**Bulk modulus, band gap and density for crystals that contain selenium**

This table holds 7 crystals that contain selenium. Its columns give the bulk modulus, band gap and density. All values came from PBEsol calculations in the unnamed plane-wave code.

| crystal | structure | bulk modulus (GPa) | band gap (eV) | density (g/cm³) |
|---|---|---|---|---|
| Cd3Hg3Te3SeS2 | Cm | 46.9 | 0.0 | 6.73 |
| InCuSe2 | R-3m | 82.0 | 0.0 | 7.11 |
| ZrHf3Si4Se2S2 | I4mm | 125.6 | 0.0 | 7.80 |
| ZrHfSe4 | I-4m2 | 48.8 | 0.0 | 6.41 |
| Sn4Se7S | R3m | 35.2 | 0.2 | 5.64 |
| Li2HgSiSe4 | Aem2 | 34.3 | 1.7 | 4.85 |
| AgSbSe | Pnma | 44.9 | 0.0 | 6.00 |

The bulk modulus ranged from 34.3 GPa for Li2HgSiSe4 to 125.6 GPa for ZrHf3Si4Se2S2. We saw a tendency in the table. Where the density was higher, the bulk modulus was mostly higher too. Compare Cd3Hg3Te3SeS2 with ZrHfSe4. The density of Cd3Hg3Te3SeS2 was 6.73 g/cm³, that of ZrHfSe4 was 6.41 g/cm³. The bulk modulus came to 46.9 GPa and 48.8 GPa. So the bulk modulus of Cd3Hg3Te3SeS2 was lower, against the tendency.